## Crystals of space group Im-3m: lattice parameter a and density of states near the Fermi level

For this report I calculated the lattice parameter a and density of states near the Fermi level of 7 crystals of space group Im-3m, using PBEsol in the unnamed plane-wave code, and the results are gathered in the table below.

\begin{tabular}{lrr}
\hline
crystal & a (Å) & DOS within 0.2 eV of the Fermi level (states/eV per atom) \\
\hline
AlNi4Ge3 & 5.804 & 0.4 \\
W7Mo & 6.301 & 0.5 \\
InNi4Ge3 & 5.953 & 0.5 \\
Ta4Al3Ru & 6.353 & 0.9 \\
TiNi4Ge3 & 5.834 & 0.7 \\
Ti4Al3Ru & 6.251 & 1.2 \\
GaNi4Ge3 & 5.823 & 0.4 \\
\hline
\end{tabular}

The lattice parameter a is largest for Ta4Al3Ru, at 6.353 Å, and smallest for AlNi4Ge3, at 5.804 Å. Crystals whose density of states near the Fermi level is higher mostly turn out to have a larger lattice parameter a as well.

TiNi4Ge3 goes against this. Its density of states near the Fermi level is higher than that of W7Mo (0.7 states/eV per atom against 0.5 states/eV per atom), yet its lattice parameter a is smaller (5.834 Å against 6.301 Å). The series AlNi4Ge3 5.804 Å, GaNi4Ge3 5.823 Å, InNi4Ge3 5.953 Å replaces one element by the next one down the same group, and the lattice parameter a increases every time.